The elastic constant C11, density, elastic constant C12 and volume per atom in this table came from PET-OMat-S calculations run in UPET 0.3.1, one for each of the 14 elemental crystals.

```
crystal  structure  C11 (GPa)  density (g/cm³)  C12 (GPa)  volume per atom (Å³)
K              fcc       3.37            0.882       3.48                73.615
Na          I4/mmm       8.87            1.034       7.48                36.935
Mg          I4/mmm      29.23            1.777      36.25                22.707
Cs             fcc       1.03            1.896       2.33               116.378
Al             fcc     104.85            2.728      61.78                16.425
Si           Pm-3m     209.49            2.890      57.61                16.135
Ge           Pm-3m     175.16            6.109      30.40                19.743
Ga          I4/mmm      46.11            6.140      56.38                18.855
Sb             fcc      46.65            7.381      61.47                27.393
Nb          P6/mmm     216.34            8.246     144.06                18.709
Bi            R-3m      54.23            9.462      21.13                36.677
Tc             fcc     359.90           11.232     195.98                14.474
Ru             fcc     427.51           12.141     225.87                13.823
Pt             fcc     277.17           20.731     237.16                15.626
```

On the whole, volume per atom and elastic constant C11 pulled in opposite directions here. Where the volume per atom was larger, the elastic constant C11 was mostly lower. Take Bi and Mg. Bi had a larger volume per atom (36.677 Å³ vs. 22.707 Å³) but a higher elastic constant C11 (54.23 GPa vs. 29.23 GPa), which went against the trend. The largest volume per atom in the table belonged to Cs (116.378 Å³), and the smallest volume per atom belonged to Ru (13.823 Å³).